### Results for crystals of three elements: elastic constant C11 and basal-plane thermal expansion coefficient at 300 K

The table below lists the elastic constant C11 and basal-plane thermal expansion coefficient at 300 K of 12 crystals of three elements, which I calculated with r2SCAN in VASP.

```
crystal   structure  C11 (GPa)  basal-plane thermal expansion coefficient at 300 K (×10⁻⁶/K)
In2SbAs         R3m       85.9                                                           6.3
CaHgO2         R-3m       98.0                                                          11.3
Co3IrSi4         R3      388.1                                                           8.7
SrAuO2       P4/mmm      295.8                                                           8.6
ScInTe2        R-3m       66.0                                                          14.1
K2NiCl4      P4/mmm       35.3                                                          23.3
B2SbAs          R3m      266.6                                                           5.1
Co3NiSi4         R3      408.4                                                           8.7
CoPdO2         R-3m      343.4                                                           6.8
K2PdCl4      P4/mmm       33.6                                                          31.7
SrAgO2       P4/mmm      277.4                                                           9.1
K2PtCl4      P4/mmm       33.9                                                          28.9
```

There was a general tendency for a higher elastic constant C11 to go with a smaller basal-plane thermal expansion coefficient at 300 K. Co3NiSi4 and B2SbAs did not fit this. The elastic constant C11 of Co3NiSi4 was higher (408.4 GPa against 266.6 GPa), but its basal-plane thermal expansion coefficient at 300 K was larger, 8.7 ×10⁻⁶/K against 5.1 ×10⁻⁶/K. Down one group, the basal-plane thermal expansion coefficient at 300 K did not move consistently in one direction, as the series K2NiCl4 23.3 ×10⁻⁶/K, K2PdCl4 31.7 ×10⁻⁶/K, K2PtCl4 28.9 ×10⁻⁶/K showed.